## Computed band gap, electron affinity and ionisation energy, films with (100) faces

I used PySCF 2.15.1 with PBE to calculate the band gap, electron affinity and ionisation energy of the 11 films with (100) faces in this table. Before these calculations I had relaxed all crystal structures with PBEsol.

\begin{tabular}{lrrrrr}
\hline
crystal & crystal structure & film & band gap (eV) & electron affinity (eV) & ionisation energy (eV) \\
\hline
KLiZnS2(100) & I-4m2 & 3.9 Å & 2.67 & 2.18 & 4.86 \\
Ba2CdAs2(100) & Cmc2\_1 & 4.6 Å & 1.08 & 1.41 & 2.48 \\
Pb2SeS(100) & Pmn2\_1 & 8.6 Å & 1.01 & 3.42 & 4.43 \\
IrSbTe(100) & Pca2\_1 & 16.0 Å & 0.28 & 4.59 & 4.86 \\
LaSbTe(100) & – & 9 Å, Te at the surface & 0.15 & 4.19 & 4.34 \\
SnPb2TeSe2(100) & Imm2 & 8.7 Å & 0.52 & 3.81 & 4.33 \\
ScAlAsP(100) & Pmn2\_1 & 6.1 Å & 0.89 & 3.96 & 4.85 \\
Pb3TeSeS(100) & I4mm & 8.7 Å & 0.73 & 3.85 & 4.57 \\
BaTe3(100) & P-42\_1m & 4.0 Å & 0.55 & 2.93 & 3.47 \\
Al6SbAs2P3(100) & C2 & 18.0 Å & 0.80 & 4.57 & 5.38 \\
Bi2Se3(100) & Pnma & 5.8 Å & 1.00 & 4.52 & 5.52 \\
\hline
\end{tabular}

Bi2Se3(100) has the highest ionisation energy in the table, 5.52 eV, and Ba2CdAs2(100) has the lowest ionisation energy, 2.48 eV. Sorting by electron affinity roughly sorts by ionisation energy too, since larger electron affinities tend to come with higher ionisation energies. LaSbTe(100) and KLiZnS2(100) go against this. LaSbTe(100) has the larger electron affinity of the two, 4.19 eV compared with 2.18 eV, but its ionisation energy, 4.34 eV, is lower than the 4.86 eV of KLiZnS2(100).